### Crystals of two elements: volume per atom and density

The numbers below are calculated, not measured: volume per atom and density for 17 crystals of two elements, obtained with vdW-DF in VASP. Unlike the other columns, the mean atomic mass is simply worked out from the formula.

| crystal | structure | volume per atom (Å³) | density (g/cm³) | mean atomic mass (u) |
|---|---|---|---|---|
| Au2Pb | cubic Laves | 23.8 | 14.0 | 200 |
| NbIr | P4/mmm | 16.6 | 14.3 | 143 |
| HgS | zinc blende | 28.7 | 6.7 | 116 |
| InPd | CsCl type | 19.2 | 9.6 | 111 |
| TaN | NiAs type | 11.2 | 14.4 | 97 |
| NaI | rock salt | 35.9 | 3.5 | 75 |
| GaAs | zinc blende | 25.0 | 4.8 | 72 |
| GaAs | wurtzite | 25.0 | 4.8 | 72 |
| CdS | wurtzite | 27.5 | 4.4 | 72 |
| AlRu | CsCl type | 13.9 | 7.6 | 64 |
| MoP | rock salt | 15.8 | 6.7 | 63 |
| Cu2O | Pn-3m | 14.1 | 5.6 | 48 |
| ScAl3 | Cu3Au type | 17.8 | 2.9 | 31 |
| TiC | WC type | 11.2 | 4.5 | 30 |
| Al2O3 | R-3c | 8.9 | 3.8 | 20 |
| SiC | zinc blende | 10.7 | 3.1 | 20 |
| BN | R3m | 9.6 | 2.2 | 12 |

In this set, NaI has the largest volume per atom, 35.9 Å³, and Al2O3 the smallest, 8.9 Å³. Volume per atom and mean atomic mass broadly move in the same direction in this set: a larger volume per atom tends to come with a higher mean atomic mass. CdS and NbIr go against the trend. The volume per atom is larger for CdS (27.5 Å³ versus 16.6 Å³), but the mean atomic mass of CdS (72 u) is lower than that of NbIr (143 u).